# Formation energy, lattice parameter a and density for a set of crystals of space group P3m1 that contain nitrogen

I calculated the formation energy, lattice parameter a and density of 8 crystals of space group P3m1 that contain nitrogen with SOGGA in VASP, and the results are in the table below.

```json
[
  {"crystal": "Al3GaIn2N6", "formation energy (eV/atom)": -0.7387, "a (Å)": 3.25, "density (g/cm³)": 5.3},
  {"crystal": "AlGa2AsN2", "formation energy (eV/atom)": -0.4346, "a (Å)": 3.32, "density (g/cm³)": 5.3},
  {"crystal": "Ga2SbAsN2", "formation energy (eV/atom)": 0.1762, "a (Å)": 3.77, "density (g/cm³)": 6.0},
  {"crystal": "Ga2InAsN2", "formation energy (eV/atom)": -0.0739, "a (Å)": 3.53, "density (g/cm³)": 6.1},
  {"crystal": "Ti2Ta2CN", "formation energy (eV/atom)": -0.9668, "a (Å)": 3.04, "density (g/cm³)": 10.4},
  {"crystal": "Zr2Ta2CN", "formation energy (eV/atom)": -0.9081, "a (Å)": 3.15, "density (g/cm³)": 10.8},
  {"crystal": "Ta2V2CN", "formation energy (eV/atom)": -0.7760, "a (Å)": 2.99, "density (g/cm³)": 11.3},
  {"crystal": "Ta2Nb2CN", "formation energy (eV/atom)": -0.8106, "a (Å)": 3.10, "density (g/cm³)": 11.8}
]
```

The smallest lattice parameter a belongs to Ta2V2CN, at 2.99 Å. The largest belongs to Ga2SbAsN2, at 3.77 Å. Looking down the columns, the crystals with the larger lattice parameter a usually also have the higher formation energy. Compare Zr2Ta2CN and Ta2V2CN: the lattice parameter a is larger for Zr2Ta2CN (3.15 Å, against 2.99 Å), but the formation energy is lower (−0.9081 eV/atom, against −0.7760 eV/atom).